Calculated product of resistivity and mean free path and Drude plasma energy of crystals of space group P3m1

For 15 crystals of space group P3m1, the product of resistivity and mean free path and Drude plasma energy given below were calculated with r2SCAN using the unnamed plane-wave code. The mean atomic mass is not a calculated result but follows from the chemical formula.

```
crystal	resistivity × mean free path (×10⁻¹⁶ Ω m²)	mean atomic mass (u)	Drude plasma energy (eV)
TaSi2C3	21.4	45.5	2.678
Ta3NbN2	10.1	110.6	6.074
NbMoSiC	12.4	57.2	3.502
MoSi2C3	29.8	31.4	2.476
TaNb2CN2	14.9	67.8	3.826
VMoSiC	11.7	46.7	3.721
TiCu	16.5	55.7	2.572
AlRu	13.1	64.0	4.156
ZrHfRuN3	12.1	68.8	4.726
Ru2SiGe3	20.8	74.7	3.100
Ga2SbAsN2	36.9	60.7	3.015
TiWSi	31.3	86.6	2.344
WSiC2	17.5	59.0	3.853
HfTaCN	23.0	96.4	3.561
Ag2AuSb	9.6	133.6	8.315
```

Crystals with a larger product of resistivity and mean free path generally have a lower Drude plasma energy. WSiC2 departs from this: its product of resistivity and mean free path is larger than that of NbMoSiC (17.5 ×10⁻¹⁶ Ω m² against 12.4 ×10⁻¹⁶ Ω m²), yet its Drude plasma energy is higher (3.853 eV against 3.502 eV). Of the crystals listed, Ag2AuSb has the highest Drude plasma energy (8.315 eV) and TiWSi the lowest Drude plasma energy (2.344 eV).